## Crystals that contain scandium and their computed effective electron mass, band gap and formation energy

We computed effective electron mass, band gap and formation energy with r2SCAN in VASP for 9 crystals that contain scandium, and the table gives the results. The mean atomic mass column is not a result of the calculations but follows from the formula.

```
crystal	structure	electron mass (mₑ)	band gap (eV)	formation energy (eV/atom)	mean atomic mass (u)
ScAuTe2	R-3m	0.27	0.466	-0.844	124
Sc2Si2O7	C2/m	1.96	4.935	-3.477	23
ScInCu2S4	P222_1	0.33	1.215	-0.997	52
LaScAu2O4	C2/m	0.43	2.655	-2.386	80
LuScO3	R3	3.87	4.877	-3.851	54
LaSc2AlO6	Pmn2_1	1.91	4.138	-3.530	35
Sc2TaNbO8	Pnc2	1.57	3.418	-3.374	41
YScAl4N6	Pm	0.56	1.846	-1.470	27
Sc3AlGaN5	Cm	0.41	1.223	-1.591	30
```

Looking at the effective electron mass, LuScO3 sits at the top with 3.87 mₑ, while ScAuTe2 is at the bottom with 0.27 mₑ. There is a clear tendency in the table for a larger band gap to come with a larger effective electron mass.

The tendency does not hold for Sc2Si2O7 compared with LuScO3. Although the band gap of Sc2Si2O7 is larger, at 4.935 eV against 4.877 eV, its effective electron mass of 1.96 mₑ is smaller than the 3.87 mₑ of LuScO3. A mean effective electron mass of 1.95 mₑ holds for the 5 crystals that contain oxygen, while the rest average 0.39 mₑ.